**Comparison of density of states near the Fermi level and work function across films with (010) faces**

The table below lists the density of states near the Fermi level and work function of 18 films with (010) faces, all calculated with r2SCAN in GPAW. Structures were not relaxed in these runs but taken from a prior relaxation with PBEsol.

```
crystal         crystal structure                     film  DOS within 0.2 eV of the Fermi level (states/eV per atom)  work function (eV)
NiPtGe2(010)               P2_1/m                    3.6 Å                                                      0.467                5.07
Pt2SiGe(010)               P2_1/m                    5.5 Å                                                      0.436                4.81
TaMo(010)                       –  14 Å, Ta at the surface                                                      0.735                4.72
TiMo(010)                       –   9 Å, Ti at the surface                                                      1.063                4.72
Ta2WMo3(010)                    –   14 Å, W at the surface                                                      0.614                4.65
Nb2AsP(010)                  Imm2                    8.5 Å                                                      0.643                4.64
WSiGe(010)                   Pmmn                    8.0 Å                                                      0.569                4.57
HfTiSi4(010)                 Amm2                    7.2 Å                                                      0.600                4.57
TaNbAsP(010)                 Imm2                    5.1 Å                                                      0.858                4.54
WMo3(010)                    Immm                    4.4 Å                                                      0.996                4.46
NiPdSi2(010)               Pmc2_1                    5.8 Å                                                      0.519                4.27
PdBi2(010)                   C2/m                    6.4 Å                                                      0.523                4.20
HfTiSi2(010)               Pmc2_1                    5.1 Å                                                      0.976                4.18
TiTaSi4(010)                 P2/c                    8.6 Å                                                      0.576                4.17
TaNb2C3(010)                 Immm                    6.7 Å                                                      0.374                3.47
TiTaNbC3(010)                Imm2                    4.4 Å                                                      0.410                3.37
Ba3Al2Si2(010)               Immm                    5.0 Å                                                      0.961                2.23
CsRb(010)                       –  13 Å, Cs at the surface                                                      0.993                2.16
```

We see no consistent pattern between the work function and the density of states near the Fermi level among these entries. Taking only the 3 crystals that contain germanium, the mean work function is 4.82 eV. For the others it is 4.02 eV. Pt2SiGe(010) and TaMo(010) have almost the same work function (4.81 eV and 4.72 eV), but their density of states near the Fermi level differs clearly: 0.436 states/eV per atom against 0.735 states/eV per atom. In this set, CsRb(010) has the smallest work function, at 2.16 eV, and NiPtGe2(010) the largest work function, at 5.07 eV.